Calculated formation energy and Fermi velocity of crystals of three elements

The table lists the formation energy and Fermi velocity of 11 crystals of three elements. All values were calculated with LAK in VASP.

<table>
<tr><th>crystal</th><th>structure</th><th>formation energy (eV/atom)</th><th>mean Fermi velocity (×10⁵ m/s)</th></tr>
<tr><td>MoSiC2</td><td>P-4m2</td><td>0.4246</td><td>3.6</td></tr>
<tr><td>CrMoC2</td><td>P-3m1</td><td>0.2566</td><td>2.9</td></tr>
<tr><td>NiPt2Ru</td><td>P4/mmm</td><td>0.0635</td><td>3.1</td></tr>
<tr><td>CrAlMo</td><td>I4mm</td><td>0.0540</td><td>3.3</td></tr>
<tr><td>AlNiCu2</td><td>R-3m</td><td>0.0155</td><td>4.2</td></tr>
<tr><td>LiMgH2</td><td>P4/mmm</td><td>-0.0180</td><td>6.7</td></tr>
<tr><td>NbPtMo2</td><td>P4/mmm</td><td>-0.1657</td><td>5.0</td></tr>
<tr><td>NbCo2Ir</td><td>Heusler</td><td>-0.1961</td><td>3.4</td></tr>
<tr><td>TiTaSi2</td><td>R-3m</td><td>-0.2041</td><td>4.8</td></tr>
<tr><td>TaNbSi2</td><td>Pmmm</td><td>-0.2185</td><td>7.9</td></tr>
<tr><td>TiPtSi2</td><td>Pmmm</td><td>-0.4482</td><td>5.0</td></tr>
</table>

Look at the Fermi velocity and the formation energy side by side. Where the Fermi velocity is higher, the formation energy is mostly lower. Compare LiMgH2 with TiTaSi2. The Fermi velocity of LiMgH2 is higher, 6.7 ×10⁵ m/s against 4.8 ×10⁵ m/s. But the formation energy of LiMgH2 is higher, -0.0180 eV/atom against -0.2041 eV/atom. Of all crystals in the table, TaNbSi2 has the highest Fermi velocity, at 7.9 ×10⁵ m/s. The lowest Fermi velocity belongs to CrMoC2, at 2.9 ×10⁵ m/s.